Density of states near the Fermi level and volume per atom of crystals that contain molybdenum

This table collects density of states near the Fermi level and volume per atom for 18 crystals that contain molybdenum, each calculated with PBE+D3(BJ) in the unnamed code.

```
crystal      structure  DOS within 0.2 eV of the Fermi level (states/eV per atom)  volume per atom (Å³)
MoS2         CdI2 type                                                        0.4                  16.9
NbMoSe4             Cm                                                        0.6                  20.1
PtMoS4            P2/m                                                        0.6                  17.9
ReMoSeS3          P3m1                                                        0.4                  17.5
MoSnSe2S2         P3m1                                                        0.2                  20.8
MoPBr              R3m                                                        0.2                  18.2
TiMoSe4          P-6m2                                                        0.2                  20.3
MoN        zinc blende                                                        1.0                  12.3
TiPdMoS6            Cm                                                        0.2                  17.5
VMoSeS3           P3m1                                                        0.2                  17.6
TaMoSeS3          P3m1                                                        0.4                  18.6
TaMoTeS3          P3m1                                                        0.4                  19.5
NbMoS4              Cm                                                        0.5                  17.7
Cr2MoS6           C2/m                                                        0.5                  16.1
MoN           P6_3/mmc                                                        0.4                   9.9
NbMoSe2S2        P-6m2                                                        0.5                  19.2
VMoS4            P-6m2                                                        0.3                  16.9
ReMoSe2S2         P3m1                                                        0.5                  18.2
```

Across these crystals, knowing the density of states near the Fermi level says little about the volume per atom. The largest volume per atom in the table belongs to MoSnSe2S2, at 20.8 Å³, and the smallest to MoN (P6_3/mmc), at 9.9 Å³. A mean volume per atom of 19.0 Å³ holds for the 8 crystals that contain selenium, against 16.3 Å³ for the rest.